### Point defects in crystals that contain phosphorus: defect formation energy and outward shift of the neighbours

These 11 point defects in crystals that contain phosphorus are listed with their defect formation energy and outward shift of the neighbours, which we calculated with PET-OMAD-S in UPET 0.3.1.

```
crystal     crystal structure                                                      defect  defect formation energy (eV)  mean outward shift of neighbours (Å)
AlIn5As2P4               P3m1           Al-on-In antisite (site 4 of 5), cell of 36 atoms                          -0.6                                  -0.1
In6SbAs2P3              P-4m2           As-on-In antisite (site 1 of 3), cell of 24 atoms                           1.7                                  -0.1
GaInAsP                   R3m                          P-on-Ga antisite, cell of 28 atoms                           2.0                                  -0.1
TaNbWP3                  P3m1                           P-on-W antisite, cell of 24 atoms                           2.8                                   0.0
WP2                      C2/m                           P-on-W antisite, cell of 36 atoms                           1.4                                   0.0
Au2PbP2                  Cmcm            P-on-Au antisite (3-fold site), cell of 30 atoms                           0.9                                   0.1
CuP2                   P2_1/c            Cu-on-P antisite (5-fold site), cell of 24 atoms                           1.6                                   0.1
Ga3SbAsP                 P3m1                         Sb-on-As antisite, cell of 24 atoms                           0.5                                   0.1
CaMgHf2P4              P4/mmm                         Ca-on-Hf antisite, cell of 64 atoms                           0.9                                   0.1
SrCuP                P6_3/mmc                          Cu-on-P antisite, cell of 24 atoms                           3.2                                   0.1
GaAlP2                 P4/mmm  Al-on-P antisite (next to 4 Al and 2 Ga), cell of 32 atoms                           1.5                                   0.2
```

Sorting by outward shift of the neighbours does not put the defect formation energy in any recognisable order. The defect formation energy spans from the Al-on-In antisite in AlIn5As2P4, at -0.6 eV, to the Cu-on-P antisite in SrCuP, at 3.2 eV. All defects here are neutral. Their energies are for atoms exchanged with the pure elements.